Tabulated are calculated minimum direct gaps (mBJ+SOC, VASP) for 11 crystals of four elements. Before these calculations, each structure was relaxed with r2SCAN. The column of mean atomic mass follows directly from each formula.

```
crystal     structure  mean atomic mass (u)  minimum direct gap (eV)
MgPb2TeO6       Fm-3m                 66.23                     3.87
Al8Sb4As3P         C2                 59.91                     1.74
YGaIn4N6           Cm                 58.50                     1.73
ScGaIn4N6          Cm                 54.83                     1.93
AlGaIn4N6          Cm                 53.34                     1.68
GaIn4BN6           Cm                 51.99                     1.56
KLaSn2O6       P4/mmm                 51.14                     3.69
Si2GeSn3N8         Pm                 42.64                     2.41
InB2PN2          P3m1                 32.57                     1.24
YAl4Ga3N8          Cm                 32.38                     3.86
AlB2PN2          P3m1                 17.93                     2.37
```

Across the table, the mean atomic mass gives little indication of the minimum direct gap.